Calculated band gaps for 7 crystals of space group Cmc2_1 are tabulated here. Method: PBE, program: VASP 6.6.1. Relaxation was done separately, with r2SCAN, ahead of these calculations. Unlike the other columns, the mean atomic mass needs no calculation: the formula fixes it.

```
crystal      mean atomic mass (u)  band gap (eV)
MgCd2Te3                    105.3           1.23
Pd3PtGe4                    100.6           0.00
Pd3PtSi2Ge2                  89.5           0.00
MgCd2Se3                     81.0           1.22
MgCd2S3                      57.6           1.82
TaAlO4                       45.3           3.42
TiSiO4                       23.3           4.04
```

The band gap tends to fall as the mean atomic mass rises, with some exceptions. MgCd2Te3 and Pd3PtSi2Ge2 run against this: MgCd2Te3 has the higher mean atomic mass (105.3 u against 89.5 u), yet its band gap is larger, 1.23 eV against 0.00 eV. Going down the group in MgCd2S3 1.82 eV, MgCd2Se3 1.22 eV, MgCd2Te3 1.23 eV, the band gap does not move in one direction throughout.